# Minimum direct gaps for crystals of space group R-3

This table holds calculated minimum direct gaps for 8 crystals of space group R-3. The calculations used HSE03 as implemented in VASP. Geometries come from an earlier relaxation with r2SCAN. Mean atomic mass is taken from the formula, not from the calculations.

```
crystal  minimum direct gap (eV)  mean atomic mass (u)
MnSnO3                      2.18                    44
TiMnO3                      3.17                    30
MnGeO3                      3.36                    35
Ba3WO6                      4.08                    69
Sr3WO6                      4.29                    54
ZrMnO3                      4.33                    39
Mg3WO6                      4.40                    35
Ca3WO6                      4.41                    40
```

In this set, the mean atomic mass is no guide to the minimum direct gap. The mean minimum direct gap is 4.29 eV among the 4 crystals that contain tungsten and 3.26 eV among the others. Ca3WO6 has the largest minimum direct gap in the table (4.41 eV), and MnSnO3 has the smallest minimum direct gap (2.18 eV).